**Values of density of states near the Fermi level and Fermi velocity in crystals that contain tin**

The following table gives calculated density of states near the Fermi level and Fermi velocity for 8 crystals that contain tin. The calculations used WC as implemented in FLEUR MaX-R8.1. A relaxation with PBEsol preceded these calculations and supplied the crystal structures. The mean atomic mass is not a calculated result but follows directly from the chemical formula.

```
crystal    structure  DOS within 0.2 eV of the Fermi level (states/eV per atom)  mean atomic mass (u)  mean Fermi velocity (×10⁵ m/s)
Ni3Sn     Cu3Au type                                                        0.7                    74                            1.49
Ni2AgSn      Heusler                                                        0.5                    86                            6.33
SiSn       NiAs type                                                        0.5                    73                            9.84
CuSn3     Cu3Au type                                                        0.4                   105                            8.47
SiSn           I-4m2                                                        0.4                    73                           12.51
AgAuSn2        P-3m1                                                        0.4                   136                           10.50
CuAgPdSn       F-43m                                                        0.3                    99                           10.31
LiAg2Sn      Heusler                                                        0.2                    85                           12.13
```

As the density of states near the Fermi level increases, the Fermi velocity tends to decrease. Take SiSn (I-4m2) and CuAgPdSn. The density of states near the Fermi level of SiSn (I-4m2) is higher, 0.4 states/eV per atom against 0.3 states/eV per atom, but its Fermi velocity, 12.51 ×10⁵ m/s, is higher than that of CuAgPdSn, 10.31 ×10⁵ m/s. The Fermi velocity is highest for SiSn (I-4m2), with 12.51 ×10⁵ m/s, and lowest for Ni3Sn, with 1.49 ×10⁵ m/s.